This section collects the density and lattice parameter a of 11 crystals with the bcc structure. Every value was obtained from PET-OMat-S calculations carried out in UPET.

| crystal | density (g/cm³) | a (Å) |
|---|---|---|
| Nb | 8.43 | 3.32 |
| Pd | 11.48 | 3.13 |
| Zr | 6.65 | 3.57 |
| Co | 8.89 | 2.80 |
| Ca | 1.59 | 4.38 |
| Be | 1.91 | 2.50 |
| Ti | 4.61 | 3.25 |
| Bi | 10.66 | 4.02 |
| Pb | 10.89 | 3.98 |
| Hf | 13.34 | 3.54 |
| Ru | 11.74 | 3.06 |

Comparing the lattice parameter a with the density across the table reveals no clear trend. Of the crystals listed, Ca has the largest lattice parameter a (4.38 Å), while the smallest lattice parameter a belongs to Be (2.50 Å). Comparing Zr with Hf is instructive here: their lattice parameter a differs only slightly, 3.57 Å against 3.54 Å, while their density is clearly different, 6.65 g/cm³ against 13.34 g/cm³.